All the values in the table below come from calculations, not measurements: PET-OMat-S in UPET 0.3.1 was used to work out the bulk modulus, density and volume per atom of 16 crystals that contain gold.

```
crystal      structure  bulk modulus (GPa)  density (g/cm³)  volume per atom (Å³)
Cs2InAuI6       P4/mmm                  18             5.15                43.161
Na2Au2GePb          Cm                  40             8.42                23.655
Au4N3Cl3            C2                  41             7.83                19.856
In2AuSb3            Cm                  41             6.39                34.293
CdAuGe8           Cmmm                  57             6.82                21.693
Cu2AuAsSe3S         Cm                  60             6.12                22.671
CoAuTe4         P2_1/c                  64             8.70                24.364
YAu          CsCl type                  82            10.14                23.399
LiAu2        CdI2 type                  89            13.45                16.494
AuSbO2            R-3m                  93             8.20                17.747
ZrInCoAu          P4mm                  95            10.49                18.285
ZrMnInAu          P4mm                  97             9.84                19.317
LaNbCoAu          Amm2                 102             9.53                21.236
Al4AuPt           Cccm                 116             8.09                17.099
Cu7Au            Fm-3m                 142            10.51                12.669
CuAuPd            P2/m                 146            13.38                15.181
```

In most cases, a crystal whose volume per atom is larger has a lower bulk modulus. Compared with Au4N3Cl3, YAu has the larger volume per atom (23.399 Å³ against 19.856 Å³), yet its bulk modulus of 82 GPa is higher than the 41 GPa of Au4N3Cl3. The bulk modulus ranges from 18 GPa for Cs2InAuI6 up to 146 GPa for CuAuPd.